The table below lists the ionisation energy, electron affinity, band gap and mean nearest-neighbour distance of 10 films that contain copper, calculated with PBEsol in GPAW.

| crystal | crystal structure | film | ionisation energy (eV) | electron affinity (eV) | band gap (eV) | mean nearest-neighbour distance (Å) |
|---|---|---|---|---|---|---|
| CuAgS(100) | Cmcm | 3.9 Å | 5.4 | 3.049 | 2.35 | 2.22 |
| LuCuS2(11-20) | P3m1 | 7.6 Å | 4.7 | 3.061 | 1.68 | 2.32 |
| Ga2Cu2Te3Se(110) | – | 8 Å, Se at the surface | 4.9 | 3.996 | 0.93 | 2.46 |
| CuBr(110) | zinc blende | 15.8 Å | 5.1 | 4.242 | 0.86 | 2.39 |
| GaCuSeS(11-20) | P3m1 | 7.7 Å | 5.2 | 4.457 | 0.71 | 2.32 |
| CuBS2(110) | I-42d | 5.3 Å | 5.7 | 4.567 | 1.09 | 1.95 |
| Cu2GeS3(010) | Cc | 11.2 Å | 5.1 | 4.616 | 0.46 | 2.24 |
| Cu2GeSe3(010) | Cc | 11.7 Å | 4.9 | 4.745 | 0.18 | 2.37 |
| CuAgCl2(001) | – | 11 Å, Cu at the surface | 5.2 | 4.823 | 0.40 | 2.45 |
| ZnCuTeS(11-20) | R3m | 7.6 Å | 5.2 | 4.962 | 0.26 | 2.30 |

Values of the band gap extend from 2.35 eV in the case of CuAgS(100) to 0.18 eV in the case of Cu2GeSe3(010). Across the table, the electron affinity is usually smaller where the band gap is larger. Against this tendency, the electron affinity of CuBS2(110) is larger than that of CuBr(110), 4.567 eV as opposed to 4.242 eV, even though CuBS2(110) has the larger band gap of the two (1.09 eV as opposed to 0.86 eV).